We ran PBE calculations in VASP 6.6.1 for 8 crystals that contain strontium. The table shows the resulting formation energy and density. The mean atomic mass follows directly from each formula.

```
crystal         structure  mean atomic mass (u)  formation energy (eV/atom)  density (g/cm³)
BaSrZr2O6           I-42m                  50.3                     -3.2942             5.69
RbSrCl3            P4/mbm                  55.9                     -2.2993             2.65
SrCaPt3O8             R3m                  64.7                     -1.3783             7.58
SrCaPt6O8            Pm-3                  89.1                     -1.0681            11.58
Sr2Pd4SbAs2P         P4mm                  90.3                     -0.7620             7.24
SrSnS3                R3m                  60.5                     -0.7382             4.06
BaNa2Sr3Li2H12      P-4m2                  23.6                     -0.3888             3.06
SrMg2SnH8           P-3m1                  21.9                      0.0744             2.19
```

The density tends to follow the mean atomic mass. Higher values of one mostly come with higher values of the other. RbSrCl3 breaks the pattern when set beside BaSrZr2O6. Its mean atomic mass is higher (55.9 u against 50.3 u). Its density, however, is lower (2.65 g/cm³ against 5.69 g/cm³). RbSrCl3 is less dense than BaSrZr2O6 despite its heavier atoms. This comes down to volume per atom. It is 35.064 Å³ for RbSrCl3 and 14.703 Å³ for BaSrZr2O6. Mass over volume per atom gives density, so nothing else is needed to explain it.